Here we have 10 point defects in crystals that contain gallium. Their change in volume per atom and distance to the site's neighbours were computed with r2SCAN, using VASP 6.6.1.

```
crystal      crystal structure                      defect  change in volume (%)  mean distance to neighbours (Å)
AlGa2In3Sb6               P3m1  Sn-doped, cell of 36 atoms                 0.732                            2.843
GaIn2P3                   P3m1                    16.7% Ge                 1.733                            2.656
AlGaIn2Sb4               P-4m2  Si-doped, cell of 32 atoms                 0.374                            2.654
GaIn4As5                  Imm2                      10% Sn                 2.128                            2.772
AlGa3Sb4                  P3m1                      25% Sn                 0.092                            2.671
ZrGa3                   I4/mmm                     3.7% Al                -0.098                            2.904
Ga2In2SbAs3               Amm2                    12.5% Pb                 1.318                            2.804
TiGa4O8                   C2/m  Br-doped, cell of 26 atoms                 8.169                            2.474
GaIn7Sb8                 P-4m2                    6.25% Ge                -1.399                            2.585
Al3GaSb3As                 R3m                    8.33% Sn                 0.081                            2.629
```

The change in volume per atom runs from -1.399 % for GaIn7Sb8 with 6.25% Ge up to 8.169 % for Br-doped TiGa4O8. In this table, the change in volume per atom and the distance to the site's neighbours show no clear relation to each other. The 6 crystals that contain antimony have a mean change in volume per atom of 0.200 %, and the others one of 2.983 %.